### Point defects in crystals that contain aluminium compared by maximum shift of a host atom and defect formation energy

The values below are calculated with r2SCAN+rVV10 in the unnamed plane-wave code and cover the maximum shift of a host atom and defect formation energy of 7 point defects in crystals that contain aluminium.

```
crystal    crystal structure                                              defect  max. shift of a host atom (Å)  defect formation energy (eV)
Li2VAlO4                Pmmn                  V-on-Li antisite, cell of 32 atoms                            0.2                           2.9
Al2In3As5                R3m          Al vacancy (site 2 of 2), cell of 39 atoms                            2.2                           3.9
Al3CoRu2                Cmmm                        Ru vacancy, cell of 23 atoms                            0.0                           1.8
ScZn3AlO6                R3m           O vacancy (site 2 of 6), cell of 32 atoms                            0.3                           4.2
Al4CoIr2                R-3m  Ir-on-Al antisite (13-fold site), cell of 28 atoms                            0.1                           2.5
AlInP2                 P-4m2                    P interstitial, cell of 33 atoms                            1.1                           3.7
AlFe3                  Fm-3m         Fe vacancy (next to 8 Fe), cell of 31 atoms                            0.2                           1.4
```

The maximum shift of a host atom mostly increases along with the defect formation energy: a higher defect formation energy usually comes with a larger maximum shift of a host atom. The Ir-on-Al antisite in Al4CoIr2 departs from this trend: its defect formation energy is higher than that of the Fe vacancy in AlFe3 (2.5 eV against 1.4 eV), yet its maximum shift of a host atom is smaller (0.1 Å against 0.2 Å). The O vacancy in ScZn3AlO6 has the highest defect formation energy in the table (4.2 eV), and the Fe vacancy in AlFe3 has the lowest defect formation energy (1.4 eV).